# Calculated degree of spin polarisation near the Fermi level, Fermi velocity and maximum atomic spin moment: crystals of two elements

The table below lists the degree of spin polarisation near the Fermi level, Fermi velocity and maximum atomic spin moment of 11 crystals of two elements, calculated with r2SCAN in GPAW. For the structure relaxation, PBEsol was used, which is not the method behind the values shown here.

| crystal | structure | degree of spin polarisation (%) | mean Fermi velocity (×10⁵ m/s) | max. spin moment of an atom (μB) |
|---|---|---|---|---|
| AlNi3 | Cu3Au type | 61.0 | 3.27 | 0.37 |
| CrPt | P4/mmm | 53.4 | 4.30 | 2.51 |
| Co3Rh | P-6m2 | 58.7 | 3.91 | 2.02 |
| Co2Cu | CdI2 type | 48.8 | 5.07 | 1.87 |
| NiCu | P4/nmm | 62.4 | 3.46 | 0.68 |
| GaFe3 | Fm-3m | 62.1 | 3.05 | 2.55 |
| HfCo | CsCl type | 64.0 | 5.94 | 1.31 |
| MnPd | CsCl type | 34.8 | 7.25 | 4.02 |
| MnPt | CsCl type | 32.7 | 7.65 | 3.98 |
| Fe3Pb | Fm-3m | 64.4 | 3.12 | 2.80 |
| Co2Ir | CdI2 type | 57.7 | 3.72 | 2.03 |

The highest Fermi velocity in the table belongs to MnPt and the lowest Fermi velocity to GaFe3. The Fermi velocity and the degree of spin polarisation near the Fermi level tend to move in opposite directions in this table, although not every pair of crystals follows the pattern. One exception is HfCo, whose Fermi velocity of 5.94 ×10⁵ m/s is higher than the 3.72 ×10⁵ m/s of Co2Ir, whilst its degree of spin polarisation near the Fermi level, 64.0 %, is higher than 57.7 %.